For 8 point defects in crystals that contain indium we calculated the density of states near the Fermi level and change in volume per atom with PBE in VASP 6.6.1, and the table collects those values.

| crystal | crystal structure | defect | DOS within 0.4 eV of the Fermi level (states/eV per atom) | change in volume (%) |
|---|---|---|---|---|
| LaIn3 | Cu3Au type | 8.33% Sb | 0.52 | 0.3 |
| In | P6_3/mmc | 25% Sn | 0.48 | 0.7 |
| GaIn2Te3 | P-3m1 | 25% Sn | 0.43 | 1.4 |
| MgIn | Cmmm | Cd-doped, −2% biaxial strain in the (110) plane, cell of 32 atoms | 0.41 | 0.2 |
| ScInCu2 | Heusler | Al-doped, cell of 32 atoms | 0.37 | −1.2 |
| Mg5In2 | C2/m | 12.5% Ga | 0.37 | −1.4 |
| In3Au4Sn | Pmm2 | 25% Ag | 0.35 | 0.0 |
| Ga2InSbP2 | P3m1 | Mg-doped, cell of 24 atoms | 0.13 | −2.3 |

For change in volume per atom, the two ends are GaIn2Te3 with 25% Sn at 1.4 % and Mg-doped Ga2InSbP2 at −2.3 %. If you sort by change in volume per atom, you'll see that the density of states near the Fermi level mostly goes up along with it, so a larger change in volume per atom tends to come with a higher density of states near the Fermi level. Against the trend, GaIn2Te3 with 25% Sn has a larger change in volume per atom than LaIn3 with 8.33% Sb, 1.4 % against 0.3 %, and a density of states near the Fermi level that is lower, 0.43 states/eV per atom against 0.52 states/eV per atom.